Computed values for crystals of three elements: band gap and effective hole mass

The table lists the band gap and effective hole mass of 9 crystals of three elements. The values were calculated with WC in GPAW 26.7.0. The geometries come from an earlier relaxation with PBE. The mean atomic mass was not computed in the calculations. It is derived from the formula.

| crystal | band gap (eV) | mean atomic mass (u) | hole mass (mₑ) |
|---|---|---|---|
| NbBiO4 (P-4m2) | 0.4 | 61 | 0.64 |
| Al8SbP7 (Cm) | 0.5 | 35 | 0.32 |
| Na5LiS6 (Amm2) | 0.7 | 26 | 0.97 |
| CdPbS2 (P3m1) | 1.1 | 96 | 0.77 |
| LiCuO (I4/mmm) | 1.4 | 29 | 3.13 |
| VTl3Se4 (I-43m) | 1.5 | 122 | 1.05 |
| CsCu3S2 (P-3m1) | 1.7 | 65 | 0.73 |
| Si3CO8 (C2/m) | 3.2 | 19 | 1.56 |
| ScAlO3 (Cc) | 4.3 | 24 | 2.75 |

The smallest effective hole mass is found for Al8SbP7, with 0.32 mₑ. The largest is found for LiCuO, with 3.13 mₑ. Crystals with a larger band gap mostly have a larger effective hole mass as well. The tendency does not hold for CsCu3S2 and Na5LiS6. The band gap of CsCu3S2 is larger: 1.7 eV against 0.7 eV. But its effective hole mass is smaller: 0.73 mₑ against 0.97 mₑ. The table holds 4 crystals that contain oxygen. The mean effective hole mass is 2.02 mₑ for these and 0.77 mₑ for the rest.